### Density of states near the Fermi level, change in volume per atom and distance to the site's neighbours of point defects in crystals that contain tin

The table below lists the density of states near the Fermi level, change in volume per atom and distance to the site's neighbours of 11 point defects in crystals that contain tin, all calculated with r2SCAN in VASP 6.6.1.

| crystal | crystal structure | defect | DOS within 0.4 eV of the Fermi level (states/eV per atom) | change in volume (%) | mean distance to neighbours (Å) |
|---|---|---|---|---|---|
| Si4GeSn2C5 | P3m1 | 25% Bi | 0.1 | 17.94 | 2.26 |
| Si3Sn | Pmma | 25% Ga | 0.1 | -2.95 | 2.54 |
| Si3Ge3SnC | Pmm2 | Bi-doped, cell of 32 atoms | 0.1 | 1.05 | 2.65 |
| Pd2Pt2GeSn | Pmmm | 12.5% In | 0.3 | 1.88 | 2.80 |
| Ca2Ge2Sn | P4/mbm | 12.5% Sb | 0.3 | 2.96 | 2.66 |
| PtSn2 | fluorite | Pb-doped, cell of 24 atoms | 0.3 | 0.79 | 2.90 |
| AuSn | NiAs type | 12.5% Y | 0.4 | 0.77 | 2.96 |
| Pd5SnP | P4/mmm | Sb-doped, cell of 28 atoms | 0.4 | 0.25 | 2.86 |
| RuSn2 | I4/mcm | Pd-doped, cell of 24 atoms | 0.5 | 0.65 | 2.85 |
| Ni3Sn | P6_3/mmc | Pb-doped, cell of 24 atoms | 0.7 | 0.99 | 2.66 |
| Zr3Sn | Pm-3n | Ge-doped, cell of 32 atoms | 1.2 | -1.01 | 3.08 |

The distance to the site's neighbours spans from 2.26 Å for Si4GeSn2C5 with 25% Bi up to 3.08 Å for Ge-doped Zr3Sn. The density of states near the Fermi level and the distance to the site's neighbours tend to move together. A higher density of states near the Fermi level usually comes with a larger distance to the site's neighbours, but not in every case. Pb-doped Ni3Sn does not fit this tendency: its density of states near the Fermi level is higher than that of Pb-doped PtSn2 (0.7 states/eV per atom against 0.3 states/eV per atom), yet its distance to the site's neighbours is smaller (2.66 Å against 2.90 Å).